## Computed band gaps for crystals that contain zinc

Below are 16 crystals that contain zinc with their band gaps. The values come from calculations with WC, run in GPAW. Unlike the other values, the mean atomic mass follows directly from the formula.

```
crystal       structure  band gap (eV)  mean atomic mass (u)
VZn3         Cu3Au type          0.000                 61.77
ZnIn          CsCl type          0.000                 90.10
ZnSnSb2           I-42d          0.000                106.90
MgZnNi2         Heusler          0.000                 51.77
HfZn          CsCl type          0.000                121.94
ZrZn3        Cu3Au type          0.000                 71.84
ZnAu3        Cu3Au type          0.000                164.07
ZnCdHgTe3          Imm2          0.250                126.86
Zn3CdSe3S           R3m          1.070                 72.19
Zn3Cd3Se2S4        P3m1          1.083                 68.30
ZnS2               Pa-3          1.300                 43.17
Zn4SeS3            P3m1          1.541                 54.58
Zn6SeS5            P3m1          1.547                 52.63
MgZnO2             P3m1          1.700                 30.42
Sc4ZnCdO8         F-43m          3.031                 34.69
HfZnO3              R3c          3.522                 58.37
```

In general, the larger the band gap, the lower the mean atomic mass. An exception is Zn3CdSe3S. It has a larger band gap than MgZnNi2 (1.070 eV and 0.000 eV), yet a higher mean atomic mass (72.19 u and 51.77 u). Of these crystals, 3 contain oxygen. Their mean band gap is 2.751 eV, against 0.522 eV for the others.

The band gaps here are from WC. They are usually smaller than measured gaps.